## Computed formation energy, density and volume per atom across crystals that contain gallium

The table below lists the formation energy, density and volume per atom of 10 crystals that contain gallium, calculated with rVV10 in the unnamed code.

| crystal | formation energy (eV/atom) | density (g/cm³) | volume per atom (Å³) |
|---|---|---|---|
| ScGaGe2S5 (P3m1) | -0.89 | 3.748 | 20.69 |
| ScGaGe2Se5 (P3m1) | -0.67 | 5.094 | 23.71 |
| Ga2Fe2S5 (P-3m1) | -0.52 | 3.934 | 19.29 |
| Ga2GeBi2S7 (P-3m1) | -0.48 | 5.200 | 22.74 |
| Ga2Se3 (Pnma) | -0.45 | 4.680 | 26.71 |
| Ga2Se2S3 (C2/m) | -0.43 | 3.975 | 23.49 |
| ScGaGe2Te5 (P3m1) | -0.41 | 5.606 | 29.55 |
| ScGa3GeTe7 (P3m1) | -0.34 | 5.809 | 29.06 |
| GaInGe2Se5 (P3m1) | -0.34 | 5.505 | 24.29 |
| GaSn2SbTe5 (P3m1) | -0.20 | 6.090 | 32.32 |

By and large, volume per atom increases along with density across these crystals. Against the tendency, Ga2GeBi2S7 shows a higher density than Ga2Se3 (5.200 g/cm³ vs. 4.680 g/cm³), while its volume per atom is smaller (22.74 Å³ vs. 26.71 Å³). In g/cm³, density is 1.6605 times the mean atomic mass in u divided by the volume per atom in Å³. Along the series ScGaGe2S5 3.748 g/cm³, ScGaGe2Se5 5.094 g/cm³, ScGaGe2Te5 5.606 g/cm³, one element moves down its group and the density rises at each step.